Calculations with MACE-MPA-0 in MACE 0.3.16 were carried out for 9 crystals of space group Pm-3m. The table gives the resulting shear modulus, longitudinal speed of sound and Debye temperature.

```
crystal   shear modulus (GPa)  longitudinal speed of sound (km/s)  elastic Debye temperature (K)
Ba3ZnO                   15.2                                 3.1                            181
Sb                       24.2                                 3.4                            202
La3InN                   32.8                                 4.0                            244
Ba3GeS4                  25.0                                 4.4                            260
Ca4Te3Se                 26.7                                 4.2                            266
ZnCd3O4                  47.4                                 5.1                            358
Ce3ZrO8                  64.4                                 6.4                            438
V3InN4                   63.1                                 6.8                            479
NbO                      96.0                                 7.3                            526
```

The highest longitudinal speed of sound in the table belongs to NbO, at 7.3 km/s. The lowest belongs to Ba3ZnO, at 3.1 km/s. A higher Debye temperature generally goes together with a higher longitudinal speed of sound in this table. The tendency does not hold for Ca4Te3Se and Ba3GeS4. Although the Debye temperature of Ca4Te3Se is higher (266 K, compared with 260 K), its longitudinal speed of sound of 4.2 km/s is lower than the 4.4 km/s of Ba3GeS4.